The table gives calculated elastic constant C11 and Young's modulus for 8 crystals that contain fluorine. The calculations were done in UPET at the PET-OMAD-S level.

```
crystal	C11 (GPa)	Young's modulus (GPa)
LiF (rock salt)	143.2	138
BaF2 (P-62m)	103.4	69
Li2HfF6 (P-31m)	99.6	93
NaF (rock salt)	97.9	77
BaSiF6 (R-3m)	96.7	69
KAuF4 (I4/mcm)	29.5	26
HfSF2 (P4/mmm)	239.2	121
BaAgSF (P4/nmm)	102.9	72
```

Crystals with a higher elastic constant C11 mostly also have a higher Young's modulus. This does not hold for BaF2 and NaF, though: the elastic constant C11 of BaF2 is higher (103.4 GPa compared with 97.9 GPa), yet its Young's modulus is lower than that of NaF (69 GPa compared with 77 GPa). The elastic constant C11 ranges from 29.5 GPa for KAuF4 up to 239.2 GPa for HfSF2.